### A table of mean nearest-neighbour distance, density, elastic constant C12 and elastic constant C33 for crystals that contain arsenic

Each row of the table is one of 9 crystals that contain arsenic. The mean nearest-neighbour distance, density, elastic constant C12 and elastic constant C33 are given for each. The calculations used PBEsol and were run in VASP.

| crystal | structure | mean nearest-neighbour distance (Å) | density (g/cm³) | C12 (GPa) | C33 (GPa) |
|---|---|---|---|---|---|
| Y2Be3As4 | P-6m2 | 2.325 | 4.39 | 63 | 106.1 |
| NaAsSe2 | R-3m | 2.769 | 4.69 | 24 | 66.2 |
| In2CdSiAs4 | I-42m | 2.470 | 5.36 | 47 | 81.5 |
| GaIn2Sb2As | I-4m2 | 2.661 | 5.62 | 23 | 73.0 |
| In5As2P3 | R3m | 2.564 | 5.12 | 42 | 113.5 |
| GaIn2AsP2 | P3m1 | 2.491 | 4.92 | 42 | 130.9 |
| AlInAs2 | P-4m2 | 2.512 | 4.77 | 29 | 89.6 |
| SrSn2As2 | R-3m | 2.853 | 5.81 | 30 | 61.6 |
| GaIn2As2N | P3m1 | 2.291 | 5.89 | 49 | 150.9 |

Start with the extremes. Y2Be3As4 has the highest elastic constant C12 in the table, at 63 GPa. GaIn2Sb2As has the lowest, at 23 GPa. The elastic constant C12 and the mean nearest-neighbour distance tend to move in opposite directions in this table. A crystal with a higher elastic constant C12 will most often have a smaller mean nearest-neighbour distance. A few may break the pattern. Not every pair follows the trend. For SrSn2As2 the elastic constant C12 is 30 GPa and the mean nearest-neighbour distance is 2.853 Å. For GaIn2Sb2As they are 23 GPa and 2.661 Å. So SrSn2As2 has the higher elastic constant C12, but its mean nearest-neighbour distance is larger.